A survey of crystals that contain arsenic: computed transverse speed of sound and mean nearest-neighbour distance

For 13 crystals that contain arsenic, the transverse speed of sound and mean nearest-neighbour distance listed in the table are results of calculations carried out with UPET at the PET-OMAD-S level. Calculations of this kind do not show whether all of these crystals can be made, and some of them exist only on paper.

| crystal | structure | transverse speed of sound (km/s) | mean nearest-neighbour distance (Å) |
|---|---|---|---|
| GaIn3Sb2AsP | Pmm2 | 2.058 | 2.575 |
| In4SbAs2P | I-42m | 2.145 | 2.609 |
| In3AsPN | P3m1 | 2.209 | 2.377 |
| In4As3P | I-42m | 2.232 | 2.586 |
| Li4Mg4Bi3As | P-43m | 2.243 | 2.789 |
| Ga3In2SbAs4 | R3m | 2.245 | 2.505 |
| MgSiSbAs | I2_12_12_1 | 2.320 | 2.495 |
| Ga5Sb2As2P | R3m | 2.505 | 2.461 |
| AlGa2InAs4 | P-42m | 2.540 | 2.486 |
| Ga5SbAs4 | Imm2 | 2.595 | 2.469 |
| Al4SbAs3 | I-42m | 2.997 | 2.486 |
| NbAs2 | C2/m | 3.134 | 2.602 |
| Ca2AsH | P4/mmm | 3.249 | 2.524 |

Across the table, the mean nearest-neighbour distance and the transverse speed of sound appear largely unrelated.